**Crystals that contain copper: densities of states near the Fermi level**

We calculated the densities of states near the Fermi level of 7 crystals that contain copper. The method was PW91, and the program was FLEUR MaX-R8.1. Structural relaxation was done separately, using PBE. Unlike the other columns, the mean atomic mass is not computed. It is fixed by the composition.

```
crystal      structure  mean atomic mass (u)  DOS within 0.2 eV of the Fermi level (states/eV per atom)
CdCu2           I4/mmm                 79.83                                                       0.29
Co3Cu       Cu3Au type                 60.09                                                       1.09
NiCuIrRu          Pmm2                103.88                                                       1.01
Ce4ZnCu2Au        Pmmm                118.74                                                       2.28
Al3Cu3Ir2        P-6m2                 82.00                                                       0.41
Cu2Sb           P4/nmm                 82.95                                                       0.32
InCuPt2         P4/mmm                142.13                                                       0.27
```

The data give no sign of a systematic connection between mean atomic mass and density of states near the Fermi level. The density of states near the Fermi level of Ce4ZnCu2Au is the highest in this set, at 2.28 states/eV per atom. At the other end, InCuPt2 has a density of states near the Fermi level of 0.27 states/eV per atom.